Phosphorus-doped crystals: calculated change in volume per atom and substitution energy

Below are 8 phosphorus-doped crystals with their change in volume per atom and substitution energy, as calculated using GPAW with PBEsol.

| crystal | crystal structure | defect | change in volume (%) | substitution energy (eV) |
|---|---|---|---|---|
| Cd3Hg3Te4S2 | Pm | P-doped, cell of 24 atoms | −3.144 | 1.05 |
| SiGe2 | Imm2 | P-doped, cell of 30 atoms | −0.164 | 0.46 |
| SiGe7 | Cmm2 | P-doped, −1% biaxial strain in the (110) plane, cell of 32 atoms | 0.127 | 0.45 |
| Si3Sn | R3m | P-doped, cell of 28 atoms | −0.280 | 0.41 |
| Ge | P6_3/mmc | P-doped, cell of 36 atoms | −0.475 | 0.33 |
| Si3Ge2 | Cm | P-doped, cell of 30 atoms | −0.703 | 0.27 |
| Si | diamond | P-doped, cell of 32 atoms | −0.863 | 0.11 |
| BAs | zinc blende | P-doped, cell of 54 atoms | −0.588 | −0.73 |

The largest change in volume per atom in the table belongs to P-doped SiGe7 (0.127 %), the smallest to P-doped Cd3Hg3Te4S2 (−3.144 %). No clear relation between substitution energy and change in volume per atom shows up in this table. Of the crystals in the table, 5 contain silicon. Their mean change in volume per atom is −0.377 %, compared with −1.402 % for the remainder.